The mean nearest-neighbour distance, surface energy and work function of films that contain zirconium

For each of 12 films that contain zirconium, the table gives the mean nearest-neighbour distance, surface energy and work function, computed with PBEsol using the GPAW 26.7.0 code.

```
crystal        crystal structure    film  mean nearest-neighbour distance (Å)  surface energy (J/m²)  work function (eV)
ZrPtSi2(010)              Pmc2_1   6.9 Å                                2.511                    2.5                3.07
ZrTi3(0001)             P6_3/mmc   4.7 Å                                2.664                    1.8                3.86
ZrTiSi4(001)                C2/m  14.4 Å                                2.501                    1.7                4.23
ZrTiN2(110)               P4/mmm  11.0 Å                                2.143                    1.5                2.48
ZrTiC2(11-20)               R-3m   8.0 Å                                2.141                    3.6                3.75
ZrHf2WC4(010)               C2/m   6.4 Å                                2.108                    3.3                3.70
Zr2Ir(101)                I4/mcm   6.4 Å                                2.653                    2.0                3.91
ZrWTe8(110)                 P422  13.7 Å                                2.803                    0.3                4.05
ZrHfSi2(100)              Pmn2_1   5.6 Å                                2.530                    2.0                3.84
ZrSiSe(100)               P4/nmm   9.0 Å                                2.637                    1.8                4.55
ZrN(001)               rock salt   4.6 Å                                2.211                    1.7                2.64
ZrSiGe(110)                 F222   4.4 Å                                2.541                    1.6                3.85
```

On the whole, crystals with a larger work function also have a larger mean nearest-neighbour distance, though the rule is not strict. One pair that breaks the pattern is ZrTiSi4(001) and ZrTi3(0001). Although ZrTiSi4(001) has a larger work function (4.23 eV, compared with 3.86 eV for ZrTi3(0001)), its mean nearest-neighbour distance is smaller (2.501 Å, compared with 2.664 Å).

Another pair that goes against the trend is ZrTiC2(11-20) and ZrPtSi2(010). Although ZrTiC2(11-20) has a larger work function (3.75 eV, against 3.07 eV for ZrPtSi2(010)), its mean nearest-neighbour distance is smaller: 2.141 Å as opposed to 2.511 Å. No crystal in the table has a mean nearest-neighbour distance above that of ZrWTe8(110), which comes to 2.803 Å, and none falls below that of ZrHf2WC4(010), at 2.108 Å.